The table below lists the bulk modulus and elastic constant C44 of 10 crystals of space group P-6m2, all calculated with PBEsol in VASP.

\begin{tabular}{lrr}
\hline
crystal & bulk modulus (GPa) & C44 (GPa) \\
\hline
CuIr3 & 316 & 91.8 \\
CaLiAs & 45 & 16.9 \\
Pb3Te2Se & 46 & 31.6 \\
Mg2PBr & 47 & 23.1 \\
K2Be2AsP & 45 & 20.9 \\
TiMoN2 & 333 & 223.4 \\
Al2InCuO4 & 166 & 44.1 \\
BaAlGa & 40 & 24.8 \\
SiC & 200 & 102.6 \\
Ir3Ru3W2 & 371 & 202.4 \\
\hline
\end{tabular}

As a rule, bulk modulus and elastic constant C44 rise together in this table. CaLiAs and BaAlGa go against this tendency. CaLiAs has the higher bulk modulus (45 GPa against 40 GPa), yet its elastic constant C44 is lower than that of BaAlGa: 16.9 GPa compared with 24.8 GPa. TiMoN2 tops the list for elastic constant C44 with 223.4 GPa, while CaLiAs comes last with 16.9 GPa.